Calculated elastic constant C11, transverse speed of sound, effective hole mass and minimum optical phonon frequency across crystals that contain sulfur

Below are 12 crystals that contain sulfur. For each one the table gives the elastic constant C11, transverse speed of sound, effective hole mass and minimum optical phonon frequency, as calculated with PBEsol in Quantum ESPRESSO.

```
crystal                    C11 (GPa)  transverse speed of sound (km/s)  hole mass (mₑ)  min. optical phonon at Γ (cm⁻¹)
Zn3Te2S (P3m1)                  95.2                              2.19           0.186                            37.32
LiAgS (half-Heusler)            89.7                              2.18           0.252                           151.63
SrAg2S2 (P-3m1)                109.2                              2.17           0.317                            65.52
ZnAlPS (R3m)                   143.9                              3.53           0.355                            84.95
ScAgS2 (P3m1)                  115.0                              2.20           0.436                            60.81
SrHfS3 (cubic perovskite)      172.0                              2.83           0.569                           -78.55
BeS (wurtzite)                 191.0                              5.20           0.573                           156.45
ZrSO (P2_13)                   211.2                              3.29           0.629                           137.40
LiNbS3 (R-3)                    86.1                              2.64           0.791                            99.90
HfSnS4 (I-4)                    17.0                              1.24           1.011                            62.39
NaPt2S3 (R-3m)                 106.5                              1.57           1.239                            64.71
Ba2MgSO6 (Fm-3m)               189.5                              3.53           1.525                           146.35
```

Of all entries, ZrSO has the highest elastic constant C11 at 211.2 GPa, and HfSnS4 has the lowest elastic constant C11 at 17.0 GPa. Crystals with a higher elastic constant C11 tend to have a higher transverse speed of sound as well, though there are exceptions. Counterexample: SrAg2S2, elastic constant C11 109.2 GPa, transverse speed of sound 2.17 km/s, against LiNbS3, elastic constant C11 86.1 GPa, transverse speed of sound 2.64 km/s. The elastic constant C11 is higher for SrAg2S2, the transverse speed of sound lower. A similar elastic constant C11 does not guarantee a similar transverse speed of sound. For BeS the values are 191.0 GPa and 5.20 km/s, for Ba2MgSO6 they are 189.5 GPa and 3.53 km/s.

Any negative entry among the phonon frequencies below marks an imaginary frequency, which tells us this form of the structure is not stable.